Crystals of space group C2/m: formation energy and density

The table lists the formation energy and density of 10 crystals of space group C2/m. All values were calculated with vdW-DF-C09 in SIESTA 5.4.2.

| crystal | formation energy (eV/atom) | density (g/cm³) |
|---|---|---|
| Zr2Al2O7 | -3.21 | 4.31 |
| CdSn3Se4 | -0.48 | 6.17 |
| FePTe3 | 0.07 | 6.42 |
| TiPtSe2S2 | -0.86 | 6.46 |
| ZrPtSe2S2 | -0.98 | 6.66 |
| SiGePb2O8 | -1.54 | 7.73 |
| HfPtSe2S2 | -0.98 | 7.80 |
| Sr2HfTaO6 | -3.47 | 7.88 |
| NbVNi6 | -0.29 | 9.04 |
| IrRu | -0.04 | 17.69 |

Knowing the density of a crystal in this table does not help predict its formation energy. The calculations do not establish that each crystal can be made. Some of the crystals exist only on paper.